# Reading a table of Young's modulus, transverse speed of sound and band gap for crystals that contain zinc

Here we look at 10 crystals that contain zinc. For each one, the Young's modulus, transverse speed of sound and band gap were computed with vdW-DF-C09, using SIESTA, and the results are collected in the table.

```
crystal               Young's modulus (GPa)  transverse speed of sound (km/s)  band gap (eV)
LiZnP (half-Heusler)                  133.2                               3.9            1.3
Zn2AsI (R3m)                           38.8                               1.7            0.5
ScZnGe (P-62m)                        103.6                               2.6            0.0
Ca4ZnCdN4 (Cmmm)                      125.0                               3.5            0.3
ZnCu3O4 (Pm-3m)                       164.5                               2.9            0.0
LaZn (CsCl type)                       76.5                               2.1            0.0
HfZn2 (cubic Laves)                   191.0                               2.6            0.0
Zn3CuO4 (Pm-3m)                       204.2                               3.3            0.0
KNaZn2F6 (Fm-3m)                      100.5                               3.2            3.9
LiZnN (half-Heusler)                  282.4                               4.9            0.6
```

Start by finding the ends of the range. LiZnN has the highest Young's modulus in the table, 282.4 GPa, and Zn2AsI has the lowest Young's modulus, 38.8 GPa. A crystal with a higher transverse speed of sound will, more often than not, also have a higher Young's modulus. The trend breaks for Ca4ZnCdN4 and HfZn2: Ca4ZnCdN4 has a higher transverse speed of sound (3.5 km/s, against 2.6 km/s for HfZn2), but the Young's modulus of Ca4ZnCdN4 is lower, at 125.0 GPa against 191.0 GPa.